## Calculated density and mean nearest-neighbour distance for crystals that contain cobalt

Listed below are the density and mean nearest-neighbour distance of 15 crystals that contain cobalt. The values were calculated with MACE at the MACE-MPA-0 level. Unlike the other quantities, the mean atomic mass is fixed by the chemical formula and requires no calculation.

| crystal | structure | density (g/cm³) | mean nearest-neighbour distance (Å) | mean atomic mass (u) |
|---|---|---|---|---|
| LiCoF4 | I4_1/amd | 3.138 | 1.86 | 23.6 |
| ZrCo5NiSi6 | Cmm2 | 6.493 | 2.37 | 47.2 |
| AlCoGe | half-Heusler | 5.935 | 2.43 | 52.8 |
| Co2Pd2SiGe | P-6m2 | 9.093 | 2.45 | 71.9 |
| FeCo | Amm2 | 8.214 | 2.45 | 57.4 |
| MnCo2Ni3 | C2/m | 8.527 | 2.47 | 58.1 |
| Co2NiCu | R3m | 8.893 | 2.47 | 60.0 |
| Co5Pd | P-3m1 | 9.402 | 2.48 | 66.8 |
| Al5CoCu | Cm | 4.274 | 2.52 | 36.8 |
| TaCo6W | P4/mmm | 12.497 | 2.54 | 89.8 |
| Hf3CoRu2As3 | Amm2 | 11.874 | 2.55 | 113.5 |
| V2Ga2CoRe3 | R3m | 12.989 | 2.55 | 107.4 |
| CoCu2Ag | Pmmm | 9.173 | 2.56 | 73.5 |
| CoMo | R-3m | 9.634 | 2.64 | 77.4 |
| FeCoPt2 | P4/mmm | 15.156 | 2.68 | 126.2 |

A higher density is generally accompanied by a higher mean atomic mass, although the trend is not strict. An exception is provided by ZrCo5NiSi6 and AlCoGe: ZrCo5NiSi6 has the higher density (6.493 g/cm³ against 5.935 g/cm³), yet its mean atomic mass is lower (47.2 u against 52.8 u). Although the atoms of AlCoGe are heavier than those of ZrCo5NiSi6, a lower density is obtained for AlCoGe, because they take up more room (14.79 Å³ against 12.06 Å³ per atom). The highest density is found for FeCoPt2 (15.156 g/cm³), the lowest for LiCoF4 (3.138 g/cm³).